Computed maximum zone-centre phonon frequency without LO shift, minimum optical phonon frequency and mean nearest-neighbour distance for crystals of space group Fm-3m

Here are 11 crystals of space group Fm-3m. We calculated their maximum zone-centre phonon frequency without LO shift, minimum optical phonon frequency and mean nearest-neighbour distance with PW91, using VASP.

| crystal | max. phonon at Γ, no LO shift (cm⁻¹) | min. optical phonon at Γ (cm⁻¹) | mean nearest-neighbour distance (Å) |
|---|---|---|---|
| YSn3 | 98 | 71 | 3.315 |
| Li3Y | 313 | 216 | 3.115 |
| YCd3 | 148 | 91 | 3.113 |
| YAl3 | 238 | 141 | 2.975 |
| Li3Cd | 340 | 172 | 2.880 |
| Li3Ag | 349 | 159 | 2.799 |
| Li3Zn | 364 | 179 | 2.776 |
| Li3Au | 362 | 159 | 2.732 |
| GaFe3 | 270 | 199 | 2.489 |
| AlFe3 | 352 | 205 | 2.482 |
| SrSn2PbO6 | 787 | -185 | 2.227 |

The maximum zone-centre phonon frequency without LO shift and the mean nearest-neighbour distance mostly pull in opposite directions. The crystals with the higher maximum zone-centre phonon frequency without LO shift tend to have the smaller mean nearest-neighbour distance. Here's an exception. The maximum zone-centre phonon frequency without LO shift of Li3Ag, 349 cm⁻¹, is higher than the 270 cm⁻¹ of GaFe3. Even so, the mean nearest-neighbour distance of Li3Ag is larger: 2.799 Å, where GaFe3 has 2.489 Å. For the mean nearest-neighbour distance, the two ends are YSn3 at 3.315 Å and SrSn2PbO6 at 2.227 Å. Here are the phonon frequencies. Watch for negative values. Each one marks an imaginary frequency. That tells us this form of the structure is not stable.